Computed work function and density of states near the Fermi level for a set of sheets that contain sulfur

The table lists the work function and density of states near the Fermi level of 6 sheets that contain sulfur. We calculate all values with optB88-vdW in SIESTA. A preceding relaxation with PBE+D3(BJ) provides the crystal structures used here.

| crystal | form | work function (eV) | DOS within 0.2 eV of the Fermi level (states/eV per atom) |
|---|---|---|---|
| TaS2 | single layer | 6.171 | 0.8 |
| TiSnSe2S2 | 2 layers | 6.076 | 0.2 |
| VWS4 | 2 layers | 5.993 | 0.5 |
| Nb2CS2 | single layer | 5.736 | 0.3 |
| TaNbS4 | single layer | 5.491 | 0.5 |
| ReSeS | 4 layers | 4.468 | 0.7 |

The work function and the density of states near the Fermi level show no clear relation in this table.